We calculated minimum direct gaps for 10 crystals of three elements with HSE06, using VASP, and put the results in the table below. For the structures, we started from ones relaxed with PBE. The mean atomic mass follows directly from the chemical formula, so no calculation was needed for it.

| crystal | structure | mean atomic mass (u) | minimum direct gap (eV) |
|---|---|---|---|
| VTl3Se4 | I-43m | 122 | 2.43 |
| CdPbS2 | R-3m | 96 | 1.75 |
| Al2GaSb3 | P3m1 | 81 | 1.10 |
| K2CuAs | Cmcm | 54 | 1.88 |
| AlTlF4 | I4/mcm | 51 | 5.50 |
| Al4As3P | Pmm2 | 45 | 2.13 |
| SrTiN2 | P4/nmm | 41 | 1.91 |
| Al4P3N | P-43m | 27 | 1.40 |
| TiSiC2 | R3m | 25 | 2.22 |
| V3Al3N8 | R-3m | 25 | 1.28 |

The range of minimum direct gap runs from 1.10 eV for Al2GaSb3 up to 5.50 eV for AlTlF4. Sorting by minimum direct gap doesn't put mean atomic mass in any recognisable order here.